We calculated the lattice parameter a, Poisson's ratio, lattice parameter b and Young's modulus of 10 crystals of space group Fmm2 that contain selenium with PBEsol, using the unnamed code. The results are listed below.

\begin{tabular}{lrrrr}
\hline
crystal & a (Å) & Poisson's ratio & b (Å) & Young's modulus (GPa) \\
\hline
Ga2Tl2Te3Se & 6.6653 & 0.271 & 11.636 & 39.96 \\
TiZnCu2Se2S2 & 7.7008 & 0.398 & 7.702 & 48.86 \\
ZnCu2SnSe2S2 & 7.7529 & 0.330 & 7.826 & 73.91 \\
Cu2HgSiSe2S2 & 7.8385 & 0.341 & 7.884 & 72.26 \\
MgAg2GeSe2S2 & 7.9452 & 0.379 & 8.144 & 42.93 \\
Ga2Ag2TeSe3 & 7.9993 & 0.358 & 8.208 & 47.52 \\
Ag2HgGeSe2S2 & 8.0115 & 0.379 & 8.256 & 43.59 \\
GaCd2AgSe2S2 & 8.2661 & 0.364 & 8.327 & 49.09 \\
In2Ag2TeSe3 & 8.4882 & 0.375 & 8.652 & 38.51 \\
In2Ag2Te3Se & 8.8270 & 0.364 & 8.949 & 38.07 \\
\hline
\end{tabular}

The lattice parameter b is largest for Ga2Tl2Te3Se, at 11.636 Å, and smallest for TiZnCu2Se2S2, at 7.702 Å. Compared pair by pair, the crystal whose Young's modulus is higher usually has the smaller lattice parameter b. The tendency does not hold for GaCd2AgSe2S2 and MgAg2GeSe2S2. Although GaCd2AgSe2S2 has a higher Young's modulus (49.09 GPa against 42.93 GPa), its lattice parameter b of 8.327 Å is larger than the 8.144 Å of MgAg2GeSe2S2. For the 6 entries that contain sulfur, the mean lattice parameter b comes to 8.023 Å. The other entries average 9.361 Å.